## Densities of states near the Fermi level of crystals that contain arsenic

16 crystals that contain arsenic with their densities of states near the Fermi level, calculated with LDA in FLEUR MaX-R8.1. Prior structure relaxation: PBEsol. Mean atomic mass: from the formula, not from the calculations.

| crystal | structure | mean atomic mass (u) | DOS within 0.2 eV of the Fermi level (states/eV per atom) |
|---|---|---|---|
| As3Se2S | P-3m1 | 69.13 | 0.549 |
| Ag4AsCl | R-3m | 90.31 | 0.199 |
| GaSb2AsP2 | P3m1 | 75.02 | 0.213 |
| SnPbAs2 | R3m | 118.94 | 0.488 |
| In2AsP | P-4m2 | 83.88 | 0.403 |
| CoAs | Pnma | 66.93 | 0.634 |
| GaSbAs2 | P-4m2 | 85.33 | 0.489 |
| ScAs | rock salt | 59.94 | 0.139 |
| MnRuAs | P-62m | 76.98 | 0.712 |
| Li3Ag3AsP | P3m1 | 56.29 | 0.052 |
| AlAs | Cmcm | 50.95 | 0.421 |
| MgZrAs2 | R-3m | 66.34 | 0.213 |
| GaIn2As2N | Imm2 | 77.20 | 0.093 |
| BaPd2As2 | P4/mmm | 100.00 | 0.435 |
| NbMoAs2 | Pmm2 | 84.67 | 0.430 |
| TiAs | NiAs type | 61.39 | 0.814 |

In this table, density of states near the Fermi level does not follow mean atomic mass in any clear way. Density of states near the Fermi level ranges from 0.052 states/eV per atom for Li3Ag3AsP to 0.814 states/eV per atom for TiAs.